Listed here are 10 crystals that contain fluorine together with their band gaps, which were obtained from G0W0@PBE calculations in ABINIT 10.8.3. Structural relaxation had been carried out separately with r2SCAN, prior to the calculations reported here. Mean atomic masses were obtained from the formulas and are not outputs of the calculations.

| crystal | structure | mean atomic mass (u) | band gap (eV) |
|---|---|---|---|
| Sc3C2F | P-3m1 | 30 | 0.8 |
| HgF2 | fluorite | 80 | 2.4 |
| ZnF2 | fluorite | 34 | 6.2 |
| ZnF2 | rutile | 34 | 6.8 |
| KZnF3 | cubic perovskite | 32 | 7.3 |
| CsF | rock salt | 76 | 8.1 |
| MgF2 | fluorite | 21 | 10.4 |
| CaF2 | fluorite | 26 | 10.7 |
| NaF | rock salt | 21 | 10.9 |
| LiF | rock salt | 13 | 13.9 |

Across the table, the band gap ranges from 0.8 eV for Sc3C2F to 13.9 eV for LiF. In most cases, a larger band gap goes together with a lower mean atomic mass. One deviation concerns CsF and Sc3C2F, where the band gap is larger for CsF (8.1 eV, compared with 0.8 eV for Sc3C2F) but the mean atomic mass of CsF (76 u) is higher than that of Sc3C2F (30 u).